This table holds calculated density of states near the Fermi level and work function for 7 films with (111) faces. The calculations used WC and were run in Quantum ESPRESSO. Relaxation of the structures was done earlier with PBEsol, not with the method used here.

| crystal | crystal structure | film | DOS within 0.2 eV of the Fermi level (states/eV per atom) | work function (eV) |
|---|---|---|---|---|
| NiSi2(111) | fluorite | 18.7 Å | 0.31 | 4.6 |
| AgPd(111) | – | 9 Å, Pd at the surface | 0.54 | 5.3 |
| Al3Rh(111) | Cu3Au type | 11.1 Å | 0.32 | 4.4 |
| W(111) | bcc | 3.6 Å | 1.76 | 4.3 |
| Ni2Ag3Pt3(111) | – | 9 Å, Pt at the surface | 1.19 | 5.6 |
| FeAg(111) | – | 9 Å, Fe at the surface | 1.31 | 4.4 |
| Pd(111) | fcc | 13.4 Å | 2.21 | 5.4 |

We find no clear trend of the work function with the density of states near the Fermi level in this set. The largest work function is found for Ni2Ag3Pt3(111), with 5.6 eV. The smallest is found for W(111), with 4.3 eV.